# Worked example: densities of states at the Fermi level of crystals of three elements

Consider the following 6 crystals of three elements. Their densities of states at the Fermi level were calculated using Elk 10.4.9 at the WC level, and the results are given in the table. The crystal structures had been relaxed beforehand with PBE. The mean atomic mass is not a result of the calculations. It follows directly from the chemical formula.

```
crystal            DOS at the Fermi level (states/eV per atom)  mean atomic mass (u)
Ni2AgSn (Heusler)                                          0.6                  86.0
Ni2PdSn (Heusler)                                          0.6                  85.6
Ni2CuSn (Heusler)                                          0.6                  74.9
Rb2TaCl6 (Fm-3m)                                           1.3                  62.7
Rb2MoCl6 (Fm-3m)                                           0.9                  53.3
Ga2PN (P3m1)                                               0.1                  46.1
```

Looking down the density of states at the Fermi level column, the values run from 0.1 states/eV per atom for Ga2PN up to 1.3 states/eV per atom for Rb2TaCl6. No clear tendency links the mean atomic masses to the densities of states at the Fermi level of these crystals.